# Calculated shortest interatomic distance, volume per atom and c/a ratio of crystals that contain silicon

The table lists the shortest interatomic distance, volume per atom and c/a ratio of 13 crystals that contain silicon, calculated with r2SCAN in the unnamed code. The mean atomic mass is not a result of the calculations. It follows directly from the chemical formula.

```
crystal	shortest distance (Å)	mean atomic mass (u)	volume per atom (Å³)	c/a
MoSi2 (I4/mmm)	2.575	50.7	13.4	2.442
WSi2 (I4/mmm)	2.577	80.0	13.4	2.430
ZnSiP2 (chalcopyrite)	2.256	38.9	18.9	1.946
SiGe (wurtzite)	2.396	50.4	21.3	1.653
SiC (wurtzite)	1.883	20.0	10.3	1.642
VSi2 (P6_222)	2.464	35.7	12.5	1.396
SiO2 (P4_12_12)	1.613	20.0	14.3	1.389
NbSi2 (P6_422)	2.560	49.7	14.6	1.374
TaSi2 (P6_222)	2.550	79.0	14.4	1.374
NbSi2 (P6_222)	2.560	49.7	14.6	1.374
CaAlSiH (P3m1)	1.733	24.0	17.4	1.147
SiO2 (P3_221)	1.612	20.0	12.6	1.101
HfSiO4 (I4_1/amd)	1.623	45.1	10.8	0.907
```

WSi2 has the largest shortest interatomic distance (2.577 Å) and SiO2 (P3_221) the smallest (1.612 Å). A higher mean atomic mass usually goes together with a larger shortest interatomic distance in this table. This does not hold for HfSiO4 and SiC: HfSiO4 has the higher mean atomic mass of the two, 45.1 u compared with 20.0 u, while its shortest interatomic distance of 1.623 Å is smaller than the 1.883 Å of SiC. The mean shortest interatomic distance is 1.616 Å for the 3 crystals that contain oxygen and 2.355 Å for all other crystals in the table. The shortest interatomic distance does not change monotonically along VSi2 2.464 Å, NbSi2 (P6_222) 2.560 Å, TaSi2 2.550 Å, although only one element is replaced by the members of its group.